**Crystals that contain silicon: formation energy, elastic constant C44 and density**

Below are formation energy, elastic constant C44 and density of 10 crystals that contain silicon. All values come from r2SCAN+rVV10 calculations in VASP.

```
crystal,formation energy (eV/atom),C44 (GPa),density (g/cm³)
SiPbC2 (P-6m2),1.5274,4,5.9
SiSnC2 (P-6m2),1.0445,7,4.2
GeSiC2 (P-6m2),0.5216,8,3.4
SiGeSn2 (P-4m2),0.0960,49,5.1
SiH (P-3m1),0.0455,10,1.5
HfSiC2 (P-4m2),-0.1232,27,7.4
TiSiC2 (P-4m2),-0.1835,63,3.5
InSiTe3 (P-31m),-0.2931,8,5.6
NiSi2 (fluorite),-0.3628,89,4.9
ZrSiO4 (I-4m2),-3.1740,42,4.5
```

The formation energy and the elastic constant C44 largely run against each other: a higher formation energy usually comes with a lower elastic constant C44. One exception is SiGeSn2 compared with InSiTe3: its formation energy is higher (0.0960 eV/atom against -0.2931 eV/atom), but its elastic constant C44 is higher (49 GPa against 8 GPa). The elastic constant C44 ranges from 4 GPa for SiPbC2 to 89 GPa for NiSi2.